Point defects in crystals that contain oxygen: change in volume per atom and maximum gap near the Fermi level

The values below are calculated with HSE06 in the unnamed code and cover the change in volume per atom and maximum gap near the Fermi level of 16 point defects in crystals that contain oxygen.

| crystal | crystal structure | defect | change in volume (%) | max. gap near the Fermi level (eV) |
|---|---|---|---|---|
| BaWO4 | I4_1/a | 12.5% Se | 17.15 | 4.3 |
| MoBi6O12 | R-3 | 8.33% S | 10.29 | 2.7 |
| CaGe2O5 | P-1 | 10% Se | 8.67 | 3.3 |
| BaAl2O4 | P6_322 | 25% Pb | 8.54 | 2.2 |
| MgAl2O4 | Cmcm | 6.25% S | 7.81 | 5.5 |
| AlAgO2 | P6_3/mmc | 25% As | 6.31 | 1.7 |
| SrCa4O5 | C2/m | S-doped, cell of 30 atoms | 4.38 | 4.7 |
| Nb2O5 | C2/c | Sc-doped, cell of 28 atoms | 3.30 | 2.2 |
| TiO2 | Pnma | 12.5% Sb | 2.92 | 3.4 |
| InGaZnO4 | R3m | Pt-doped, cell of 28 atoms | 1.64 | 1.2 |
| Al4CO4 | Cmc2_1 | 3.12% Pb | 1.24 | 1.7 |
| SrHfO3 | I4/mcm | K-doped, cell of 30 atoms | 0.93 | 5.4 |
| Sr2GeO4 | Ama2 | F-doped, cell of 42 atoms | 0.77 | 2.0 |
| Ta2O5 | Pmmn | 6.25% Sb | −0.24 | 3.9 |
| ZrO2 | Pca2_1 | V-doped, cell of 48 atoms | −0.29 | 3.4 |
| HfO2 | Pca2_1 | 12.5% H | −0.66 | 3.4 |

The maximum gap near the Fermi level ranges from 1.2 eV for Pt-doped InGaZnO4 to 5.5 eV for MgAl2O4 with 6.25% S. Knowing the maximum gap near the Fermi level of a crystal here says little about its change in volume per atom.